Films that contain nitrogen: ionisation energy and minimum direct gap

I calculated the ionisation energy and minimum direct gap for 8 films that contain nitrogen with PBE, using SIESTA, and list the results below. The crystal structures were relaxed beforehand with r2SCAN.

```
crystal         crystal structure    film  ionisation energy (eV)  minimum direct gap (eV)
KNO3(11-20)                   R3m   8.3 Å                     5.8                    2.989
AlBN2(010)                     Cm   6.7 Å                     5.0                    2.088
Sc2InN3(010)                 Immm   6.9 Å                     3.8                    1.368
YSc2In2N5(010)               Imm2   4.6 Å                     3.7                    1.114
Sc4InN5(110)               I4/mmm   9.1 Å                     3.6                    0.864
YSc4N5(100)                  C2/m  18.8 Å                     3.4                    0.324
YN(110)                 rock salt   6.9 Å                     2.5                    1.100
Sr4CoCuN4(100)               C2/m   6.2 Å                     1.4                    0.156
```

I see a general tendency for minimum direct gap and ionisation energy to increase together. The tendency does not hold for YN(110) and Sc4InN5(110). Although YN(110) has the larger minimum direct gap, 1.100 eV compared with 0.864 eV, its ionisation energy of 2.5 eV is lower than the 3.6 eV of Sc4InN5(110).